## Table of lattice parameter b, formation energy, lattice parameter a and density of states near the Fermi level for crystals of space group C222

Using SIESTA 5.4.2 with LDA, the lattice parameter b, formation energy, lattice parameter a and density of states near the Fermi level were calculated for 13 crystals of space group C222. The table shows the results.

```
crystal    b (Å)  formation energy (eV/atom)   a (Å)  DOS within 0.2 eV of the Fermi level (states/eV per atom)
Hf2TiSi6   8.366                       -0.61  4.7869                                                      0.377
Ta2NbGe6   8.510                       -0.33  4.9127                                                      0.379
Ti2NbGe6   8.442                       -0.48  4.8804                                                      0.329
TiTa2Si6   8.158                       -0.63  4.6939                                                      0.229
TiMo2Si6   7.986                       -0.61  4.6327                                                      0.387
Ti3Al4Ni2  8.472                       -0.21  4.6098                                                      0.850
TiV2Si6    7.874                       -0.62  4.5626                                                      0.326
Al4Ni2Mo3  7.994                       -0.03  4.6557                                                      0.774
NbMo2Ge6   8.347                       -0.24  4.8464                                                      0.383
Zr2NbGe6   8.733                       -0.56  5.0167                                                      0.298
Al4Ni2W3   7.982                        0.08  4.6779                                                      0.707
Ta3Al4Ni2  8.292                       -0.03  4.8052                                                      0.781
TiNb2Si6   8.181                       -0.67  4.7071                                                      0.248
```

At the top of the range of density of states near the Fermi level is Ti3Al4Ni2 with 0.850 states/eV per atom. At the bottom is TiTa2Si6 with 0.229 states/eV per atom. In most cases, a crystal with a higher density of states near the Fermi level also has a higher formation energy. Compare Ti3Al4Ni2 with Al4Ni2W3. The density of states near the Fermi level of Ti3Al4Ni2 is higher (0.850 states/eV per atom against 0.707 states/eV per atom), while its formation energy is lower (-0.21 eV/atom against 0.08 eV/atom). Take Hf2TiSi6 (density of states near the Fermi level 0.377 states/eV per atom, formation energy -0.61 eV/atom) and NbMo2Ge6 (density of states near the Fermi level 0.383 states/eV per atom, formation energy -0.24 eV/atom): nearly the same density of states near the Fermi level, but clearly different formation energy. Splitting the table, the 4 crystals that contain nickel give a mean density of states near the Fermi level of 0.778 states/eV per atom and the remaining ones 0.328 states/eV per atom.